# Point defects in crystals that contain palladium and their distance to the site's neighbours, density of states near the Fermi level and change in volume per atom

This table holds calculated values for 11 point defects in crystals that contain palladium. It gives their distance to the site's neighbours, density of states near the Fermi level and change in volume per atom. PBEsol in Quantum ESPRESSO was used.

```
crystal   crystal structure                      defect  mean distance to neighbours (Å)  DOS within 0.4 eV of the Fermi level (states/eV per atom)  change in volume (%)
PdPtSi2              Pmn2_1                      25% Ga                            2.624                                                        0.2                  1.14
Pd6Si2Ge              P-62m  As-doped, cell of 27 atoms                            2.651                                                        0.2                  0.94
Ba2PdO3                Immm   F-doped, cell of 30 atoms                            2.239                                                        0.1                  0.86
Pd2Si                 P-62m                    16.7% Al                            2.512                                                        0.3                  0.77
YAlPd                 P-62m  Li-doped, cell of 27 atoms                            2.931                                                        0.7                  0.72
AuPd                   R-3m  Hg-doped, cell of 32 atoms                            2.831                                                        0.7                  0.43
PdSb              NiAs type  Zn-doped, cell of 32 atoms                            2.765                                                        0.5                  0.41
PdPtGe                 Amm2  As-doped, cell of 27 atoms                            2.554                                                        0.2                  0.23
SrPd5                P6/mmm  Zr-doped, cell of 36 atoms                            3.246                                                        0.8                 -1.03
CaPd2           cubic Laves                      25% Hf                            3.128                                                        0.5                 -2.55
PdTeSe                 P3m1                       25% P                            2.465                                                        0.4                 -2.60
```

- Crystals with a larger distance to the site's neighbours mostly have a higher density of states near the Fermi level.
- The tendency does not hold for PdPtSi2 with 25% Ga and PdTeSe with 25% P. The distance to the site's neighbours of PdPtSi2 with 25% Ga is larger (2.624 Å, against 2.465 Å for PdTeSe with 25% P). Its density of states near the Fermi level is lower (0.2 states/eV per atom, against 0.4 states/eV per atom).
- Compare also As-doped Pd6Si2Ge with Pd2Si with 16.7% Al. As-doped Pd6Si2Ge has the larger distance to the site's neighbours of the two (2.651 Å and 2.512 Å). Even so, the density of states near the Fermi level of As-doped Pd6Si2Ge is lower: 0.2 states/eV per atom, against 0.3 states/eV per atom for Pd2Si with 16.7% Al.